For 10 crystals of space group Pm, the net spin moments per atom given here were calculated with LDA, using SIESTA. The calculations start from structures that had been relaxed beforehand with PBE. The mean atomic mass is not a result of the calculations but follows directly from the formula.

| crystal | mean atomic mass (u) | net moment per atom (μB) |
|---|---|---|
| In4Co3Ni3AgPd | 85.5 | 0.31 |
| NiPt2RuSi4 | 82.8 | 0.00 |
| Fe2Ni8PdPt | 73.6 | 0.94 |
| Co10Ag3Pd | 72.8 | 1.20 |
| Co10AgPd3 | 72.6 | 1.26 |
| Mn3Ni3Sn2 | 72.3 | 0.55 |
| Co3IrSi4 | 60.2 | 0.03 |
| MnFeCoNi2 | 57.4 | 1.59 |
| TiV2WO8 | 38.5 | 0.27 |
| Fe2CoNiB4 | 34.1 | 0.16 |

In this table, the mean atomic mass and the net spin moment per atom show no clear relation to each other. The 4 crystals that contain palladium have a mean net spin moment per atom of 0.93 μB, and the others one of 0.43 μB.